The table below lists the maximum zone-centre phonon frequency without LO shift and mean nearest-neighbour distance of 14 crystals of the CsCl type that contain palladium, as calculated with PBEsol in VASP 6.6.1.

| crystal | max. phonon at Γ, no LO shift (cm⁻¹) | mean nearest-neighbour distance (Å) |
|---|---|---|
| CaPd | 161.80 | 3.0059 |
| BePd | 382.87 | 2.4239 |
| LiPd | 397.46 | 2.5454 |
| AuPd | 177.47 | 2.7370 |
| MnPd | 207.47 | 2.6595 |
| FePd | 180.43 | 2.5968 |
| CuPd | 222.74 | 2.5659 |
| TaPd | 93.83 | 2.7652 |
| AlPd | 238.84 | 2.6357 |
| ZnPd | 200.08 | 2.6136 |
| ScPd | 167.85 | 2.8291 |
| MgPd | 249.87 | 2.7240 |
| TiPd | 175.24 | 2.7111 |
| NiPd | 226.07 | 2.5398 |

In general, a larger mean nearest-neighbour distance goes together with a lower maximum zone-centre phonon frequency without LO shift. Not every pair follows this pattern. For MgPd the mean nearest-neighbour distance is 2.7240 Å and for FePd it is 2.5968 Å, so MgPd has the larger mean nearest-neighbour distance, yet the maximum zone-centre phonon frequency without LO shift of MgPd, 249.87 cm⁻¹, is higher than the 180.43 cm⁻¹ of FePd. Along BePd 2.4239 Å, MgPd 2.7240 Å, CaPd 3.0059 Å, where one element descends its group, the mean nearest-neighbour distance rises steadily.